Table of elastic constant C12, elastic constant C44 and mean nearest-neighbour distance for crystals that contain platinum

This table contains 10 crystals that contain platinum together with their elastic constant C12, elastic constant C44 and mean nearest-neighbour distance, each calculated with PET-OMAD-S as implemented in UPET.

| crystal | structure | C12 (GPa) | C44 (GPa) | mean nearest-neighbour distance (Å) |
|---|---|---|---|---|
| LiPtClO6 | P312 | 125.6 | 5.10 | 1.81 |
| PtSe | rock salt | 76.9 | 8.44 | 2.61 |
| NaPt2S3 | R-3m | 33.4 | 8.83 | 2.44 |
| Al2InPt | P-3m1 | 49.1 | 16.31 | 2.57 |
| PtSn3S8 | R-3m | 23.3 | 22.52 | 2.46 |
| PdPtTe2 | R3m | 86.5 | 23.23 | 2.62 |
| AlInPt | half-Heusler | 94.3 | 27.51 | 2.67 |
| LiMg2Pt | Heusler | 59.9 | 53.89 | 2.75 |
| AuPt7 | Fm-3m | 227.3 | 55.27 | 2.78 |
| Hf3Pt4 | I4/mmm | 145.7 | 73.42 | 2.73 |

Among the listed crystals, the elastic constant C44 is highest for Hf3Pt4 (73.42 GPa) and lowest for LiPtClO6 (5.10 GPa). A larger mean nearest-neighbour distance is mostly accompanied by a higher elastic constant C44 in this table. One deviation concerns PtSe and PtSn3S8: with 2.61 Å against 2.46 Å, PtSe has the larger mean nearest-neighbour distance, yet its elastic constant C44, 8.44 GPa, is lower than the 22.52 GPa of PtSn3S8.